**Computed ionisation energy and minimum direct gap across single layers**

The table lists the ionisation energy and minimum direct gap of 9 single layers, calculated with rev-vdW-DF2 in VASP 6.6.1. The calculations used structures previously relaxed with PBE+D3(BJ).

```
crystal   ionisation energy (eV)  minimum direct gap (eV)
WTeS                        5.00                    1.441
Ga5InTe6                    5.13                    1.300
Bi2Te3                      5.54                    1.293
SiP2                        5.59                    1.372
WS2                         5.91                    1.926
GeSnSe4                     5.91                    0.351
GaSe                        6.05                    2.071
PbI2                        6.49                    2.884
AlAgCl4                     6.56                    3.281
```

Where the ionisation energy is higher, the minimum direct gap is usually larger as well. The tendency does not hold for GeSnSe4 and WTeS. Although GeSnSe4 has the higher ionisation energy, 5.91 eV compared with 5.00 eV, its minimum direct gap of 0.351 eV is smaller than the 1.441 eV of WTeS. Of the crystals listed, AlAgCl4 has the largest minimum direct gap (3.281 eV) and GeSnSe4 the smallest minimum direct gap (0.351 eV).